Densities of states at the Fermi level of crystals of three elements

Calculations with RPBE in SIESTA provided the densities of states at the Fermi level of the 10 crystals of three elements in the table. All crystal structures were relaxed beforehand with PBEsol. Values of the mean atomic mass were obtained from the formula, not from the calculations.

| crystal | structure | DOS at the Fermi level (states/eV per atom) | mean atomic mass (u) |
|---|---|---|---|
| Ga2CS | R-3m | 0.304 | 45.88 |
| SrRuO3 | cubic perovskite | 0.508 | 47.34 |
| Si2GeC | R3m | 0.223 | 35.20 |
| Ni2SiGe | Pmc2_1 | 0.283 | 54.53 |
| Al2CS | R-3m | 0.030 | 24.51 |
| CoPt3Sn4 | R3m | 0.506 | 139.88 |
| FeIr3Sn4 | R3 | 0.617 | 138.42 |
| Nb3CrN4 | Imm2 | 0.365 | 48.34 |
| CoNi3Sn4 | R3 | 0.568 | 88.73 |
| SrNbO3 | cubic perovskite | 0.237 | 45.70 |

A higher mean atomic mass is mostly accompanied by a higher density of states at the Fermi level in this table. Although the mean atomic mass of Ni2SiGe (54.53 u) is higher than that of SrRuO3 (47.34 u), the density of states at the Fermi level of Ni2SiGe (0.283 states/eV per atom) is lower than that of SrRuO3 (0.508 states/eV per atom). The 3 crystals that contain tin have a mean density of states at the Fermi level of 0.564 states/eV per atom, compared with 0.279 states/eV per atom for the others. FeIr3Sn4 has the highest density of states at the Fermi level of all entries, 0.617 states/eV per atom, while Al2CS has the lowest density of states at the Fermi level, 0.030 states/eV per atom.